## Data on crystals that contain phosphorus: minimum direct gaps

The minimum direct gaps of the 6 crystals that contain phosphorus in the following table are calculated values, obtained with LDA as implemented in PySCF. Each structure entered these calculations after a prior relaxation with r2SCAN+D3(BJ). The mean atomic mass is fixed by the formula of each crystal and is therefore not a calculated quantity.

```
crystal,structure,minimum direct gap (eV),mean atomic mass (u)
As3PSe6,Pm,0.17,73.0
AlB7P8,Pmm2,0.53,21.9
As3PS6,Pm,0.54,44.8
AgSbP2Se6,C2,0.95,76.5
SiP,R3m,1.95,29.5
PBr3,P6_3,3.05,67.7
```

The values give no clear sign that the minimum direct gap depends on the mean atomic mass here. Of all the crystals in the table, PBr3 shows the largest minimum direct gap (3.05 eV) and As3PSe6 the smallest (0.17 eV).